Computed estimated Vickers hardness, bulk modulus and heat capacity at 300 K for crystals that contain nitrogen

Below are 15 crystals that contain nitrogen with their estimated Vickers hardness, bulk modulus and heat capacity at 300 K, each calculated with PET-OMAD-S using UPET.

```
crystal          estimated Vickers hardness (GPa)  bulk modulus (GPa)  isobaric heat capacity at 300 K (J/(K·mol of atoms))
BN (wurtzite)                                54.5              365.21                                                     9
AlB3N4 (Cm)                                  32.1              300.11                                                    11
B4AsN3 (P-43m)                               31.1              264.20                                                    13
AlB2N3 (P3m1)                                29.4              282.31                                                    12
B4As3N (P-43m)                               20.5              172.65                                                    17
Ga3BN4 (P-43m)                               19.0              219.85                                                    16
AlN (wurtzite)                               17.7              192.97                                                    15
AlN (R3m)                                    17.5              194.65                                                    15
GaAlN2 (P-4m2)                               16.1              188.23                                                    17
Al2GaPN2 (Cm)                                11.9              135.76                                                    18
GaInN2 (I-42d)                               10.9              152.60                                                    19
GaInN2 (Cm)                                  10.7              151.11                                                    19
Ga4AsN3 (P-43m)                              10.2              132.45                                                    20
GaIn3N4 (Cm)                                  8.8              138.09                                                    19
Ga3P2N (P3m1)                                 7.4               96.14                                                    21
```

The estimated Vickers hardness is highest for BN, with 54.5 GPa, and lowest for Ga3P2N, with 7.4 GPa. On the whole, a higher estimated Vickers hardness goes with a lower heat capacity at 300 K, but not in every case. Compare B4As3N and AlN (R3m). The estimated Vickers hardness is higher for B4As3N (20.5 GPa against 17.5 GPa), but the heat capacity at 300 K of B4As3N is higher (17 J/(K·mol of atoms) against 15 J/(K·mol of atoms)), contrary to the trend. Taking only the 6 crystals that contain boron, the mean estimated Vickers hardness is 31.1 GPa. The remaining crystals average 12.4 GPa.